The table below holds the Young's modulus, minimum optical phonon frequency and bulk modulus of 9 crystals that contain niobium. All values were calculated with PET-OMat-S in UPET.

```
crystal        structure  Young's modulus (GPa)  min. optical phonon at Γ (cm⁻¹)  bulk modulus (GPa)
ScNbGe2             Amm2                   97.1                            51.39               108.8
TiNbAl3Co3         P-4m2                  148.2                           104.04               146.8
Zr2HfNbO8          P-4m2                  137.5                            14.51               166.4
Ta3NbSi4            Pmm2                  148.9                            62.06               172.7
NbFeP       half-Heusler                  257.6                           283.64               193.8
LuNbC2              R-3m                  366.7                           122.34               208.0
NbRu3Si2          P4/mmm                  229.2                            48.11               235.0
Hf5NbN6             P2/m                  336.0                            91.79               256.3
Ti3Ta2NbC6          C2/m                  440.6                           119.77               271.6
```

Of the crystals listed, NbFeP has the highest minimum optical phonon frequency, at 283.64 cm⁻¹, and Zr2HfNbO8 the lowest minimum optical phonon frequency, at 14.51 cm⁻¹. On the whole, the Young's modulus rises with the minimum optical phonon frequency, though not in every case. A counterexample is TiNbAl3Co3, whose minimum optical phonon frequency of 104.04 cm⁻¹ is higher than the 48.11 cm⁻¹ of NbRu3Si2, while its Young's modulus, 148.2 GPa, is lower than the 229.2 GPa found for NbRu3Si2.